We collect here the Debye temperature, elastic constant C12, Young's modulus and elastic constant C11 of 18 crystals of three elements. SevenNet-l3i5 calculations in SevenNet 0.13.0 provide every value.

```
crystal                    elastic Debye temperature (K)  C12 (GPa)  Young's modulus (GPa)  C11 (GPa)
Cs2CdF4 (I4/mmm)                                     199         16                     36      56.64
GaInSe2 (P4/mmm)                                     216         40                     54      72.57
Sr2AsF (P4/mmm)                                      250         37                     55      75.64
Co4NiGe10 (I4/mmm)                                   229         95                     60     147.56
GaInAs2 (P3m1)                                       242         33                     63      83.00
Si2Ge3C (I-4m2)                                      352         57                     89     119.62
V2MnFe (P4/mmm)                                      349        228                    117     333.00
Fe3Co2Ni (P-3m1)                                     357         45                    125     224.61
V6FePd (Pm-3)                                        390        162                    152     259.34
InW6Sn (Pm-3)                                        251        141                    165     334.98
Ta2CdO6 (P4_2/mnm)                                   416        155                    186     234.73
AlIn3O6 (R3)                                         484        144                    188     294.15
Al2Ni9Ge (P4/mmm)                                    453        166                    198     255.33
BaTaO3 (cubic perovskite)                            414        105                    204     338.50
LuAl3O6 (R3)                                         638        158                    258     362.24
YSc2N3 (I4/mmm)                                      711         84                    297     337.20
Si7GeC8 (P3m1)                                       891        150                    313     393.62
Hf3TiC4 (R-3m)                                       575        127                    423     476.83
```

Of all entries, Hf3TiC4 shows the highest Young's modulus (423 GPa), while Cs2CdF4 shows the lowest (36 GPa). Crystals with a higher Debye temperature tend to have a higher Young's modulus as well. One exception involves Si2Ge3C and InW6Sn. Although Si2Ge3C has the higher Debye temperature, with 352 K against 251 K, its Young's modulus of 89 GPa is lower than that of InW6Sn, 165 GPa. A mean Young's modulus of 275 GPa characterizes the 3 crystals that contain carbon, while the remaining crystals average 144 GPa.